Mean nearest-neighbour distance and surface energy across a set of films with (001) faces that contain tungsten

The table lists mean nearest-neighbour distance and surface energy for 14 films with (001) faces that contain tungsten, all calculated with PET-OMAD-S in UPET.

| crystal | crystal structure | film | mean nearest-neighbour distance (Å) | surface energy (J/m²) |
|---|---|---|---|---|
| WPbO4(001) | I4_1/a | 9.2 Å | 1.9177 | 0.3 |
| CaWO4(001) | I4_1/a | 11.5 Å | 1.8894 | 0.5 |
| ZnWO4(001) | P2/c | 10.0 Å | 1.8360 | 1.0 |
| Al12W(001) | Im-3 | 3.8 Å | 2.6686 | 1.4 |
| WMo2Si6(001) | C222 | 13.1 Å | 2.5032 | 1.8 |
| WO2(001) | rutile | 4.0 Å | 1.9501 | 2.0 |
| NbW2Si6(001) | Fmmm | 13.7 Å | 2.5774 | 2.3 |
| W2C(001) | Pbcn | 5.2 Å | 2.0500 | 3.4 |
| W2Mo(001) | Fmmm | 13.5 Å | 2.6728 | 3.5 |
| WMo(001) | P2_1/m | 5.1 Å | 2.4900 | 3.5 |
| WC(001) | Cmcm | 4.5 Å | 1.9960 | 3.6 |
| V4W3(001) | I4/mmm | 10.6 Å | 2.5662 | 3.8 |
| AlW2(001) | Fmmm | 19.6 Å | 2.6709 | 3.9 |
| W(001) | bcc | 20.7 Å | 2.6949 | 4.3 |

The surface energy is highest for W(001) (4.3 J/m²) and lowest for WPbO4(001) (0.3 J/m²). As a rule, a higher surface energy goes with a larger mean nearest-neighbour distance in this table.

Against the trend, the mean nearest-neighbour distance of WC(001) (1.9960 Å) is smaller than that of Al12W(001) (2.6686 Å), even though the surface energy of WC(001) is higher, 3.6 J/m² against 1.4 J/m². For the 4 crystals that contain oxygen, the mean surface energy comes to 0.9 J/m². The other crystals give a mean of 3.1 J/m².